### Calculated volume per atom, formation energy and maximum atomic spin moment of crystals of four elements

We consider 9 crystals of four elements. Their volume per atom, formation energy and maximum atomic spin moment, given in the table, are results of PBE+U calculations carried out in VASP 6.6.1. The mean atomic mass is given for reference. It is determined by the formula rather than by the calculations.

| crystal | mean atomic mass (u) | volume per atom (Å³) | formation energy (eV/atom) | max. spin moment of an atom (μB) |
|---|---|---|---|---|
| Rb2Cd3NiF10 (P-1) | 47.30 | 17.49 | −2.546 | 1.84 |
| Cs2LiCoF6 (P-3m1) | 44.57 | 17.90 | −2.798 | 3.23 |
| Nb3Cr2Sb3O14 (R-3m) | 44.18 | 12.03 | −2.195 | 2.97 |
| Sr2CrGaO5 (Ima2) | 41.88 | 13.79 | −2.746 | 2.90 |
| LuCr3CuO8 (P3m1) | 40.19 | 11.61 | −2.245 | 2.66 |
| CrNiCu2F7 (Imma) | 33.71 | 12.53 | −2.108 | 2.97 |
| KCr4Ni3O12 (Im-3) | 30.76 | 10.12 | −1.668 | 2.70 |
| MgVCrO4 (C2/c) | 27.32 | 11.04 | −2.678 | 2.92 |
| Li3FeCo2O6 (C2/m) | 24.21 | 8.58 | −1.827 | 4.27 |

The volume per atom is largest for Cs2LiCoF6, which reaches 17.90 Å³, and smallest for Li3FeCo2O6, which has 8.58 Å³. A general tendency may be observed here: the higher the mean atomic mass, the larger, as a rule, the volume per atom. The tendency does not hold in every case. Compare Rb2Cd3NiF10 and Cs2LiCoF6: the former has the higher mean atomic mass (47.30 u against 44.57 u), but its volume per atom is smaller (17.49 Å³ against 17.90 Å³). The crystals Cs2LiCoF6 and Nb3Cr2Sb3O14 have nearly the same mean atomic mass (44.57 u and 44.18 u) but clearly different volumes per atom (17.90 Å³ and 12.03 Å³). The mean volume per atom is 15.97 Å³ among the 3 crystals that contain fluorine and 11.20 Å³ among the rest.